The following values are calculated, not measured: volume per atom and density for 11 crystals of three elements, obtained with PBE in Quantum ESPRESSO. The mean atomic mass requires no calculation beyond the formula itself.

| crystal | mean atomic mass (u) | volume per atom (Å³) | density (g/cm³) |
|---|---|---|---|
| Ca3GeS (Pm-3m) | 44.98 | 29.03 | 2.573 |
| Zr3Nb2C5 (I4/mmm) | 51.95 | 12.31 | 7.010 |
| TiTaAl4 (Amm2) | 56.12 | 16.33 | 5.707 |
| AlCuPt2 (P3m1) | 120.17 | 14.52 | 13.743 |
| MgPb2F6 (P-3m1) | 61.41 | 15.66 | 6.510 |
| NiAuSn2 (P-6m2) | 123.27 | 20.35 | 10.056 |
| MgCd4O5 (R-3m) | 55.39 | 12.85 | 7.158 |
| Cd2Cu2N (P4/mmm) | 73.18 | 16.19 | 7.508 |
| BaInF3 (cubic perovskite) | 61.83 | 21.94 | 4.680 |
| Fe3HgC (Pm-3m) | 76.03 | 12.10 | 10.435 |
| AlInAs2 (P-4m2) | 72.91 | 26.34 | 4.596 |

As a rule, though not without exceptions, a higher density goes together with a smaller volume per atom in this table. This does not hold for NiAuSn2 and Zr3Nb2C5. Although the density of NiAuSn2 is higher (10.056 g/cm³ compared with 7.010 g/cm³), its volume per atom is larger (20.35 Å³ compared with 12.31 Å³). Since density is the mean atomic mass divided by the volume per atom, NiAuSn2 can be denser than Zr3Nb2C5 while occupying more volume per atom. This is the case here because the atoms of NiAuSn2 are heavier on average, at 123.27 u compared with 51.95 u. The highest density in the table belongs to AlCuPt2 (13.743 g/cm³), and the lowest to Ca3GeS (2.573 g/cm³).